### Work function and density of states near the Fermi level for films that contain gold

The following table contains calculated work function and density of states near the Fermi level for 15 films that contain gold. All calculations used PBEsol and were run in VASP. The structures employed here were taken from earlier relaxations performed with PBE.

```
crystal          crystal structure                     film  work function (eV)  DOS within 0.2 eV of the Fermi level (states/eV per atom)
Ag3Au2(0001)                     –  12 Å, Au at the surface                5.12                                                       0.30
CuAuSnBi(11-20)               P3m1                    6.7 Å                4.53                                                       0.53
Fe2CuAuBi2(001)                  –   8 Å, Bi at the surface                3.90                                                       1.12
AuSn4(001)                    Ccce                   13.1 Å                4.30                                                       0.52
Mg2AgAu(111)                     –   7 Å, Mg at the surface                4.06                                                       0.40
CuAuSn2(11-20)               P-3m1                    8.6 Å                4.51                                                       0.48
Sc3Ag4Au2(001)                   –  14 Å, Au at the surface                4.93                                                       0.71
Li2AuP(0001)              P6_3/mmc                    3.9 Å                1.58                                                       0.05
CoAuGe2(100)                Pmn2_1                    7.3 Å                4.58                                                       0.55
LaAl3Au(100)                  I4mm                    8.8 Å                4.07                                                       0.65
AuPtSn2(11-20)               P-3m1                    8.6 Å                4.57                                                       0.62
AuRhPb4(100)                  I422                   14.2 Å                3.77                                                       0.55
AuPdSn8(010)                  C222                   11.7 Å                4.09                                                       0.45
Ni3Au2Sn2(001)                C2/m                   15.1 Å                4.45                                                       0.74
In2AuSn2(001)                 C2/m                   19.1 Å                4.04                                                       0.50
```

The density of states near the Fermi level and the work function do not appear to be correlated in any obvious way for these crystals.